## Surface energy, density of states near the Fermi level, mean nearest-neighbour distance and work function for a set of films with (100) faces

For 8 films with (100) faces, the surface energy, density of states near the Fermi level, mean nearest-neighbour distance and work function were calculated with PBEsol, using the unnamed plane-wave code, and are given in the following table.

```
crystal         crystal structure    film  surface energy (J/m²)  DOS within 0.2 eV of the Fermi level (states/eV per atom)  mean nearest-neighbour distance (Å)  work function (eV)
NbW8(100)                  I4/mmm   4.8 Å                  4.502                                                        1.6                               2.6263               4.300
Mn2Fe2Co(100)                C2/m  11.5 Å                  3.260                                                        1.2                               2.3756               4.157
V2CoRuGe2(100)             Pmn2_1   5.7 Å                  2.125                                                        1.1                               2.3641               4.558
TiMoN(100)                   Imma   4.1 Å                  2.215                                                        1.0                               2.0083               3.571
TaPd8(100)                 I4/mmm  12.4 Å                  2.137                                                        0.9                               2.6877               4.834
NbPSe(100)                   Immm   8.6 Å                  1.458                                                        0.5                               2.4478               4.880
ZrTa2C3(100)               P2_1/m   5.5 Å                  3.516                                                        0.5                               2.0971               3.599
Ca2CuO3(100)                 Immm   4.8 Å                  1.720                                                        0.3                               1.9748               3.497
```

The mean nearest-neighbour distance ranges from 1.9748 Å for Ca2CuO3(100) to 2.6877 Å for TaPd8(100). Crystals with a larger work function tend to have a larger mean nearest-neighbour distance as well. Of V2CoRuGe2(100) and NbW8(100), it is V2CoRuGe2(100) that has the larger work function (4.558 eV, against 4.300 eV for NbW8(100)). Its mean nearest-neighbour distance, however, is smaller: 2.3641 Å against 2.6263 Å.